The table below covers 6 crystals of two elements. Its columns give the degree of spin polarisation near the Fermi level, Young's modulus and elastic constant C12. None of these values was measured. They come from PBE calculations in GPAW.

```
crystal   structure  degree of spin polarisation (%)  Young's modulus (GPa)  C12 (GPa)
GaFe3    Cu3Au type                            38.06                 157.95        161
CoPd3    Cu3Au type                            68.79                 173.71        146
VPd3     Cu3Au type                            87.51                 218.32        144
Ti3Ta         Fm-3m                            11.47                  53.64        119
VAg3     Cu3Au type                            34.15                  76.53         85
MnTe      rock salt                            22.67                  72.88         18
```

Of all crystals here, VPd3 has the highest degree of spin polarisation near the Fermi level: 87.51 %. Ti3Ta has the lowest degree of spin polarisation near the Fermi level: 11.47 %. Every crystal keeps its place whether you sort by the Young's modulus or by the degree of spin polarisation near the Fermi level.